The minimum direct gaps of crystals with the half-Heusler structure

What follows is a table of 10 crystals with the half-Heusler structure together with their minimum direct gaps. The values are not measured but calculated, using WC as implemented in PySCF 2.15.1. The crystal structures used here had been relaxed beforehand with PBEsol. The column of mean atomic masses is derived from the formulae and does not depend on the calculations.

| crystal | minimum direct gap (eV) | mean atomic mass (u) |
|---|---|---|
| CsKSe | 2.5 | 83.66 |
| ZrPtGe | 1.9 | 119.64 |
| TiPtGe | 1.9 | 105.19 |
| HfPtGe | 1.4 | 148.73 |
| YNiSb | 1.3 | 89.79 |
| LuNiSb | 1.3 | 118.47 |
| ZrPdGe | 1.2 | 90.09 |
| ScNiBi | 1.1 | 104.21 |
| ScPtSb | 0.9 | 120.60 |
| YNiBi | 0.9 | 118.86 |

Among the 4 crystals that contain nickel, the minimum direct gap is 1.2 eV on average, while the remaining crystals give a mean of 1.6 eV. In this table the mean atomic mass does not follow the minimum direct gap in any evident manner.